In this section I turn to 11 crystals that contain aluminium. Their density, effective hole mass and formation energy, as listed below, come from calculations with PBEsol that I carried out in VASP 6.6.1.

<table>
<tr><th>crystal</th><th>structure</th><th>density (g/cm³)</th><th>hole mass (mₑ)</th><th>formation energy (eV/atom)</th></tr>
<tr><td>AlGaS3</td><td>Pmn2_1</td><td>2.876</td><td>1.130</td><td>−0.75</td></tr>
<tr><td>Sc5Al3N8</td><td>P-6m2</td><td>3.603</td><td>0.383</td><td>−1.63</td></tr>
<tr><td>Sc5Al2InN8</td><td>I-4m2</td><td>3.926</td><td>2.248</td><td>−1.39</td></tr>
<tr><td>Al7InSb4As2P2</td><td>Cm</td><td>4.033</td><td>0.252</td><td>−0.24</td></tr>
<tr><td>Al3Ga2InAs4P2</td><td>P1</td><td>4.234</td><td>0.192</td><td>−0.38</td></tr>
<tr><td>Al3GaSb3As</td><td>Cm</td><td>4.459</td><td>0.127</td><td>−0.16</td></tr>
<tr><td>Al3InSb3As</td><td>R3m</td><td>4.577</td><td>0.151</td><td>−0.14</td></tr>
<tr><td>Al2GaN3</td><td>Immm</td><td>5.290</td><td>0.713</td><td>−0.98</td></tr>
<tr><td>LiLu4AlS8</td><td>F-43m</td><td>5.350</td><td>0.562</td><td>−1.83</td></tr>
<tr><td>Sc2AlGa2N5</td><td>C2/m</td><td>5.421</td><td>0.565</td><td>−1.13</td></tr>
<tr><td>AlGaAg2O4</td><td>P-6m2</td><td>6.831</td><td>1.172</td><td>−1.69</td></tr>
</table>

A higher formation energy goes, in most cases, with a smaller effective hole mass. I note an exception in AlGaS3 and Sc5Al3N8. Although AlGaS3 has a higher formation energy (−0.75 eV/atom) than Sc5Al3N8 (−1.63 eV/atom), its effective hole mass of 1.130 mₑ is larger than the 0.383 mₑ found for Sc5Al3N8. I have separated the 4 crystals that contain arsenic from the rest. Their mean effective hole mass is 0.180 mₑ, against 0.968 mₑ for the others. The effective hole mass ranges from 0.127 mₑ for Al3GaSb3As to 2.248 mₑ for Sc5Al2InN8.